Calculated volume per atom, density of states near the Fermi level and band gap of crystals that contain selenium

We calculated the volume per atom, density of states near the Fermi level and band gap of 9 crystals that contain selenium with r2SCAN in VASP and give the results in the table. Mean atomic masses are given for comparison. They follow from the formula and are not an output of the calculations.

| crystal | volume per atom (Å³) | DOS within 0.2 eV of the Fermi level (states/eV per atom) | mean atomic mass (u) | band gap (eV) |
|---|---|---|---|---|
| Zn4Se3S (P4/mmm) | 18.22 | 0.23 | 66 | 0.0 |
| MgHg2Se2S (P3m1) | 21.91 | 0.35 | 103 | 0.0 |
| GaInSe3 (I4/mcm) | 23.90 | 0.33 | 84 | 0.0 |
| Zn2GaCuSe4 (R3m) | 22.70 | 0.22 | 72 | 0.0 |
| PdSe2 (Pnnm) | 20.80 | 0.56 | 88 | 0.0 |
| HgSe (rock salt) | 23.76 | 0.50 | 140 | 0.0 |
| MnCo2Se4 (C2/m) | 18.10 | 0.20 | 70 | 0.0 |
| In3AgSe2N2 (P-4m2) | 20.97 | 0.14 | 80 | 0.0 |
| Cd5Te2Se3 (R-3m) | 25.11 | 0.20 | 105 | 0.0 |

The volume per atom ranges from 18.10 Å³ for MnCo2Se4 up to 25.11 Å³ for Cd5Te2Se3. Crystals with a larger volume per atom mostly have a higher mean atomic mass as well, though not in every case. One case against the tendency: Zn2GaCuSe4 has a volume per atom of 22.70 Å³ and PdSe2 one of 20.80 Å³, but the mean atomic mass of Zn2GaCuSe4 (72 u) is lower than that of PdSe2 (88 u). GaInSe3 and HgSe have nearly the same volume per atom, 23.90 Å³ and 23.76 Å³, yet their mean atomic masses clearly differ: 84 u and 140 u.